For 11 crystals that contain boron, the maximum zone-centre phonon frequency without LO shift and bulk modulus were calculated with PBE+D3(BJ), using VASP 6.6.1, and the results are collected in the following table. It should be kept in mind that the mean atomic mass depends only on the formula and is not a computed result.

\begin{tabular}{lrrrr}
\hline
crystal & structure & max. phonon at Γ, no LO shift (cm⁻¹) & bulk modulus (GPa) & mean atomic mass (u) \\
\hline
AlB3PN3 & Pmm2 & 1266.9 & 104 & 16.6 \\
B2PN & Cm & 1058.0 & 193 & 16.7 \\
AlB2PN2 & Cm & 1379.5 & 81 & 17.9 \\
AlBPN & P-6m2 & 1022.0 & 87 & 20.7 \\
AlBP2 & P-6m2 & 725.1 & 54 & 24.9 \\
GaBP2 & R3m & 728.0 & 109 & 35.6 \\
GaBAsN & P-6m2 & 908.3 & 74 & 42.4 \\
InBPN & P-6m2 & 743.5 & 68 & 42.7 \\
InBAsN & P-6m2 & 722.8 & 62 & 53.6 \\
GaBSbN & P-6m2 & 903.2 & 65 & 54.1 \\
InBSbN & P-6m2 & 774.8 & 61 & 65.3 \\
\hline
\end{tabular}

If the crystals are compared pairwise, the one with the higher bulk modulus mostly has the lower mean atomic mass. An exception to this is found in GaBP2 and AlB2PN2. The bulk modulus of GaBP2 is higher (109 GPa against 81 GPa), yet its mean atomic mass is higher, at 35.6 u compared with 17.9 u. Another case of this kind is found when InBPN is compared with AlBP2. The higher bulk modulus belongs to InBPN (68 GPa versus 54 GPa), but a mean atomic mass of 42.7 u is obtained for it, which is higher than the 24.9 u of AlBP2. Of the crystals listed, B2PN has the highest bulk modulus (193 GPa), while AlBP2 has the lowest bulk modulus (54 GPa).